## Computed minimum direct gaps, crystals of space group P4/mmm

Calculations with LDA in VASP gave the minimum direct gaps of the 21 crystals of space group P4/mmm in this table. A separate method, PBE, was used to relax the structures first. The mean atomic mass follows directly from the formula and is not a calculated value.

\begin{tabular}{lrr}
\hline
crystal & mean atomic mass (u) & minimum direct gap (eV) \\
\hline
Ca3BN3 & 25 & 0.4 \\
Hf2SeSCl4 & 76 & 0.8 \\
Sr2TiPbO6 & 53 & 0.8 \\
SrZnSn2O6 & 49 & 0.9 \\
K2TaSbO6 & 48 & 1.0 \\
Hf2SeSF4 & 68 & 1.2 \\
Sr3Ti2PbO9 & 47 & 1.4 \\
K2SrSnCl6 & 50 & 1.6 \\
La2YAlO6 & 49 & 1.8 \\
K2TaNbO6 & 45 & 1.8 \\
SrSn2PbO6 & 63 & 1.8 \\
Ba2Ti3PbO9 & 51 & 1.9 \\
BaCaTi2O6 & 37 & 1.9 \\
LiZr2BiO6 & 49 & 2.3 \\
LiHf2BiO6 & 67 & 2.4 \\
LiSn2BiO6 & 55 & 2.5 \\
NaLaZr2O6 & 44 & 3.2 \\
Ba2Hf3PbO9 & 77 & 3.3 \\
Cs2IBr & 118 & 3.4 \\
Sr2ZrHfO6 & 54 & 3.6 \\
Ca3PbF8 & 40 & 4.5 \\
\hline
\end{tabular}

The mean atomic mass gives no clear guide to the minimum direct gap here. The mean minimum direct gap is 3.0 eV among the 3 crystals that contain zirconium and 1.9 eV among the rest.